For 18 crystals of space group F-43m, the elastic constant C44, elastic constant C12, lattice parameter a and Poisson's ratio given below were calculated with EAM using LAMMPS.

```
crystal,C44 (GPa),C12 (GPa),a (Å),Poisson's ratio
TiTaAlMo,65.79,121.2,6.54,0.3609
AlCuWMo,61.58,118.0,6.31,0.3510
TiNiWMo,98.83,156.8,6.25,0.3256
AlCu2Mo,57.88,101.3,6.11,0.4057
TiCu4Pt,75.95,129.4,6.74,0.3230
TaAlWMo,83.01,171.8,6.47,0.3506
TiAlPt4,40.27,142.7,7.32,0.3938
TiCu4W,77.88,119.2,6.82,0.3117
TiPt4Mo,60.39,167.8,7.28,0.3721
AlNiWMo,65.02,128.8,6.28,0.3644
ZrPd5,56.91,161.4,7.35,0.3831
AlNiCuPt,75.68,146.8,5.88,0.4048
TiCu4Ag,58.76,91.2,6.93,0.3184
TaNiWMo,103.54,175.8,6.26,0.3284
TiCoPtMo,76.46,156.9,6.22,0.3876
FeNi2Pt,115.25,190.6,5.70,0.3780
CoNi2Mo,96.32,150.9,5.85,0.3925
ZrAg5,43.29,87.7,7.59,0.3458
```

The lattice parameter a is largest for ZrAg5, with 7.59 Å, and smallest for FeNi2Pt, with 5.70 Å. Where the elastic constant C44 is higher, the lattice parameter a is usually smaller. One departure from the trend concerns TiCu4W and AlCu2Mo. The elastic constant C44 is 77.88 GPa for TiCu4W and 57.88 GPa for AlCu2Mo, while the lattice parameter a is 6.82 Å and 6.11 Å respectively, so the lattice parameter a of TiCu4W is larger.